The table lists 10 crystals of space group R-3m. For each, the density and effective hole mass come from PBEsol calculations run in Quantum ESPRESSO 7.5.

```
crystal         density (g/cm³)  hole mass (mₑ)
Ge2Pb3Te5                  7.75             0.1
CaPb3Se2S2                 6.96             0.2
SrZr2Nb2Pb2O12             6.66             1.6
YAlN2                      5.29             0.5
LiCu3O2                    5.16             0.5
RbYTe2                     4.96             0.3
NaCu3O2                    4.79             0.7
Mg6ZnSe7                   4.54             0.6
KLaS2                      3.58             0.8
LiAlO2                     3.39             1.7
```

There is a tendency for the density to be lower in crystals whose effective hole mass is larger. Not every pair follows the tendency. SrZr2Nb2Pb2O12 has a larger effective hole mass than RbYTe2 (1.6 mₑ against 0.3 mₑ), yet its density of 6.66 g/cm³ is higher than the 4.96 g/cm³ of RbYTe2. The mean density is 7.12 g/cm³ for the 3 crystals that contain lead and 4.53 g/cm³ for the remainder. Of the crystals in the table, Ge2Pb3Te5 has the highest density, 7.75 g/cm³, and LiAlO2 the lowest density, 3.39 g/cm³.